So what we're looking at is lattice parameter c and volume per atom for 9 crystals of space group I-42d, all calculated with SCAN in GPAW.

```
crystal    c (Å)  volume per atom (Å³)
AlAuSe2  11.1786                 23.94
LiAlSe2  10.7439                 23.12
NaGaS2    9.0849                 22.81
AgGaS2   10.4558                 21.56
AlCuSe2  11.0341                 21.52
GaCuS2   10.5414                 18.68
CuBSe2    9.6404                 16.73
B2TeC     8.7254                 11.37
B2CS      8.1857                  8.77
```

- So lattice parameter c and volume per atom tend to rise together, and a larger lattice parameter c generally means a larger volume per atom.
- Not every crystal fits, though. GaCuS2 has a lattice parameter c of 10.5414 Å against 9.0849 Å for NaGaS2, but its volume per atom, at 18.68 Å³, is smaller than the 22.81 Å³ of NaGaS2.
- Among these crystals, AlAuSe2 has the largest volume per atom, 23.94 Å³, while B2CS has the smallest, 8.77 Å³.
- For the volume per atom, the 3 crystals that contain boron give a mean of 12.29 Å³, and all the others a mean of 21.94 Å³.